## Crystals of four elements, with calculated density, minimum direct gap and formation energy

For 13 crystals of four elements we calculated the density, minimum direct gap and formation energy with PBEsol, using VASP, and collected the results in the table below.

| crystal | structure | density (g/cm³) | minimum direct gap (eV) | formation energy (eV/atom) |
|---|---|---|---|---|
| Ba3BPO3 | P6_3/mmc | 4.82 | 1.66 | -2.34 |
| ScTi2AuO6 | Pmm2 | 6.07 | 1.89 | -2.50 |
| CaZnCd2F8 | Immm | 4.60 | 3.70 | -2.61 |
| Sc2Ni2SnTe | R3m | 6.79 | 0.76 | -0.85 |
| ScPb2PO6 | P4/mmm | 8.19 | 0.66 | -1.90 |
| MgScTe2I | I-4m2 | 4.45 | 0.82 | -0.88 |
| ZnIn2GeO6 | I4/m | 6.99 | 0.42 | -1.42 |
| LiScHf2O6 | Pmm2 | 6.20 | 3.49 | -3.20 |
| Ba2ZrTiO6 | Pmm2 | 6.11 | 2.68 | -3.30 |
| Y2TaNbO8 | C2 | 6.64 | 3.84 | -3.33 |
| K2TaNbO6 | C2 | 4.75 | 3.85 | -2.60 |
| Ca2TiGeO6 | P4/mmm | 4.51 | 2.47 | -2.78 |
| La2TiZnO6 | R-3 | 6.68 | 3.02 | -3.09 |

Across the table, a larger minimum direct gap tends to go with a lower formation energy. Compare K2TaNbO6 with Ba2ZrTiO6. Although K2TaNbO6 has the larger minimum direct gap (3.85 eV, against 2.68 eV), its formation energy of -2.60 eV/atom is higher than the -3.30 eV/atom of Ba2ZrTiO6. The minimum direct gap ranges from 0.42 eV for ZnIn2GeO6 to 3.85 eV for K2TaNbO6.